Here are 10 crystals of space group Pm-3m that contain carbon, each with its longitudinal speed of sound, Poisson's ratio, volume per atom and Young's modulus. None of these numbers is measured. They come from PET-MAD-S 1.6 calculations that I ran in UPET.

```
crystal,longitudinal speed of sound (km/s),Poisson's ratio,volume per atom (Å³),Young's modulus (GPa)
TaV3C4,7.373,0.250,9.632,373
Ta3MoC4,5.951,0.277,10.906,365
Ta3NbC4,5.837,0.271,11.140,350
HfTa3C4,5.683,0.249,11.372,378
Hf3TaC4,5.933,0.209,12.074,411
V4C,6.166,0.459,12.351,49
Sc3GaC,7.521,0.172,17.699,213
Sc3CdC,6.457,0.175,18.558,179
La3AlC,4.727,0.236,27.727,104
La3InC,4.339,0.271,28.232,96
```

- If I sort the table by volume per atom, La3InC comes out on top at 28.232 Å³ and TaV3C4 at the bottom at 9.632 Å³.
- I see a general tendency for the volume per atom to be smaller when the Young's modulus is higher. It is a tendency, not a law.
- Hf3TaC4 and Ta3MoC4 break the pattern. With 411 GPa, Hf3TaC4 has the higher Young's modulus (against 365 GPa for Ta3MoC4), while its volume per atom of 12.074 Å³ is larger than the 10.906 Å³ of Ta3MoC4.
- On average, the volume per atom is 11.025 Å³ for the 5 crystals that contain tantalum and 20.913 Å³ for the rest.